Summary of electron affinity, mean nearest-neighbour distance and band gap in films with (11-20) faces

Below are electron affinity, mean nearest-neighbour distance and band gap of 13 films with (11-20) faces, all computed with PBEsol using VASP.

```
crystal,crystal structure,film,electron affinity (eV),mean nearest-neighbour distance (Å),band gap (eV)
CsKBr2(11-20),–,"7 Å, Cs at the surface",1.558,3.227,3.87
AlB3N4(11-20),P3m1,5.4 Å,3.083,1.472,2.46
LaCuO2(11-20),R-3m,3.8 Å,1.747,1.887,2.38
NaBiS2(11-20),R-3m,4.0 Å,2.569,2.570,2.30
Zn2PI(11-20),P3m1,8.1 Å,3.505,2.364,1.89
Cd2HgS3(11-20),P3m1,4.1 Å,4.038,2.450,1.75
LiInO2(11-20),R-3m,6.4 Å,4.047,1.993,1.55
AgAuI2(11-20),R3m,4.6 Å,3.422,2.674,1.55
SrCuSb(11-20),P6_3/mmc,4.5 Å,2.795,2.668,1.09
HfSiC2(11-20),R3m,6.6 Å,3.037,1.915,0.82
CdO(11-20),wurtzite,7.3 Å,5.277,2.136,0.72
GeTe(11-20),–,"10 Å, Ge at the surface",4.251,2.722,0.53
ZnSiN2(11-20),R-3m,7.1 Å,4.344,1.900,0.27
```

The largest mean nearest-neighbour distance belongs to CsKBr2(11-20) (3.227 Å), the smallest to AlB3N4(11-20) (1.472 Å). In this set, the electron affinity does not follow the mean nearest-neighbour distance in any clear way. The mean nearest-neighbour distance of LaCuO2(11-20) (1.887 Å) is close to that of ZnSiN2(11-20) (1.900 Å), while the electron affinities differ clearly (1.747 eV and 4.344 eV).